**Calculated defect formation energy, maximum shift of a host atom and gap between filled and empty levels of tin interstitials**

This entry collects defect formation energy, maximum shift of a host atom and gap between filled and empty levels for 15 tin interstitials. The values come from PBEsol calculations carried out in VASP 6.6.1.

| crystal | crystal structure | defect | defect formation energy (eV) | max. shift of a host atom (Å) | gap between filled and empty levels (eV) |
|---|---|---|---|---|---|
| Mg2GeSnO6 | R3 | Sn interstitial, cell of 41 atoms | 6.540 | 0.739 | 1.722 |
| Si5SnN8 | Pm | Sn interstitial, cell of 29 atoms | 3.904 | 0.900 | 1.435 |
| Ge5SnN8 | Pm | Sn interstitial, cell of 29 atoms | 2.678 | 1.147 | 0.842 |
| Zn3CdSn2O8 | Imm2 | Sn interstitial, cell of 29 atoms | 3.842 | 1.728 | 0.526 |
| Mg2SiSnN4 | I-4 | Sn interstitial, cell of 33 atoms | 7.754 | 1.658 | 0.374 |
| SnC | P3m1 | Sn interstitial, cell of 31 atoms | 5.968 | 0.920 | 0.230 |
| SrSn2As2 | R-3m | Sn interstitial, +1.6% biaxial strain in the (0001) plane, cell of 36 atoms | 2.663 | 1.725 | 0.063 |
| SiGe2Sn3N8 | Pm | Sn interstitial, cell of 29 atoms | 2.163 | 0.567 | 0.034 |
| Si2GeSn | P-4m2 | Sn interstitial, +2% biaxial strain in the (001) plane, cell of 33 atoms | 2.696 | 2.539 | 0.000 |
| Sn4Se3S5 | Cm | Sn interstitial, cell of 25 atoms | -0.347 | 0.319 | 0.000 |
| Si7Sn | R3m | Sn interstitial, cell of 33 atoms | 2.587 | 2.200 | 0.000 |
| SnSeS | Imma | Sn interstitial, cell of 25 atoms | -0.060 | 0.126 | 0.000 |
| SnSe | rock salt | Sn interstitial, cell of 33 atoms | 3.087 | 0.348 | 0.000 |
| Sn2TeSe | R-3m | Sn interstitial, cell of 29 atoms | 2.376 | 0.919 | 0.000 |
| Si3Sn | P-4m2 | Sn interstitial, cell of 33 atoms | 2.605 | 2.550 | 0.000 |

Of the crystals listed, the Sn interstitial in Mg2SiSnN4 has the highest defect formation energy (7.754 eV) and the Sn interstitial in Sn4Se3S5 the lowest (-0.347 eV). There is a broad tendency for the gap between filled and empty levels and the defect formation energy to rise together, with some exceptions. The Sn interstitial in SiGe2Sn3N8 does not follow this pattern: its gap between filled and empty levels is larger than that of the Sn interstitial in Si2GeSn (0.034 eV against 0.000 eV), yet its defect formation energy is lower (2.163 eV against 2.696 eV). Likewise, the Sn interstitial in Si5SnN8 has a larger gap between filled and empty levels than the Sn interstitial in Mg2SiSnN4 (1.435 eV and 0.374 eV respectively), although its defect formation energy, 3.904 eV, is lower than the 7.754 eV found for the Sn interstitial in Mg2SiSnN4. Splitting the table, the 4 crystals that contain selenium give a mean defect formation energy of 1.264 eV, while the others give 3.945 eV.

Defect energies are given for neutral defects, with atoms exchanged with the pure elements.